Calculated maximum zone-centre phonon frequency without LO shift and mean nearest-neighbour distance of crystals of space group C2 that contain nitrogen

Below you will find 8 crystals of space group C2 that contain nitrogen, each with its maximum zone-centre phonon frequency without LO shift and mean nearest-neighbour distance. These numbers were calculated, not measured: the method is PET-OMat-S, and the program is UPET 0.3.1.

```
crystal    max. phonon at Γ, no LO shift (cm⁻¹)  mean nearest-neighbour distance (Å)
Ta2W2MoN5                                   567                               2.2079
YSc2Al3N6                                   687                               2.0890
TaNb2CN2                                    621                               2.2460
YSc2Ga3N6                                   635                               2.1503
Au4N3Cl3                                    618                               2.1518
YSc2B3N6                                   1651                               1.5481
Si3Ge3N8                                    893                               1.7729
YSc2In3N6                                   573                               2.2957
```

- Crystals with a higher maximum zone-centre phonon frequency without LO shift mostly have a smaller mean nearest-neighbour distance.
- TaNb2CN2 and Ta2W2MoN5 go against this. With 621 cm⁻¹, TaNb2CN2 has the higher maximum zone-centre phonon frequency without LO shift (for Ta2W2MoN5 it is 567 cm⁻¹), but the mean nearest-neighbour distance of TaNb2CN2, 2.2460 Å, is larger than that of Ta2W2MoN5, 2.2079 Å.
- In the series YSc2B3N6 1.5481 Å, YSc2Al3N6 2.0890 Å, YSc2Ga3N6 2.1503 Å, YSc2In3N6 2.2957 Å, one element moves down its group step by step, and the mean nearest-neighbour distance increases with each step.